Below are the formation energy, density and refractive index of 9 crystals of four elements. They were calculated with PBE. The program was the unnamed code. Unlike the other columns, the mean atomic mass does not come from the calculations. It is read off the formula.

| crystal | formation energy (eV/atom) | mean atomic mass (u) | density (g/cm³) | long-wavelength refractive index |
|---|---|---|---|---|
| Al2Ga2AsP3 (Cm) | -0.50 | 45.2 | 3.484 | 3.141 |
| BaCaCl2F2 (Imma) | -3.21 | 47.7 | 3.682 | 1.710 |
| Rb2SnBr5Cl (I4mm) | -1.34 | 80.5 | 3.691 | 1.781 |
| Al3GaB2N6 (Cm) | -0.92 | 21.4 | 3.879 | 2.233 |
| Ba3CaCl4F4 (I4mm) | -3.25 | 55.8 | 4.061 | 1.707 |
| NbCu3Se2S2 (Cmm2) | -0.58 | 63.2 | 4.707 | 2.620 |
| Al2GaInO6 (R3) | -2.28 | 33.5 | 5.493 | 2.015 |
| NaLuSeS (I4_1md) | -1.68 | 77.2 | 5.565 | 2.468 |
| YAlInN3 (P-3m1) | -0.67 | 45.5 | 6.242 | 2.909 |

Al2Ga2AsP3 has the highest refractive index in the table, at 3.141. Ba3CaCl4F4 has the lowest, at 1.707. In most cases, the crystal with the higher refractive index also has the higher formation energy. Compare Al2GaInO6 with Rb2SnBr5Cl. The refractive index is higher for Al2GaInO6 (2.015 against 1.781). The formation energy is lower for Al2GaInO6 (-2.28 eV/atom against -1.34 eV/atom). This runs against the tendency. The 3 crystals that contain chlorine have a mean refractive index of 1.733. The remaining crystals have a mean of 2.564.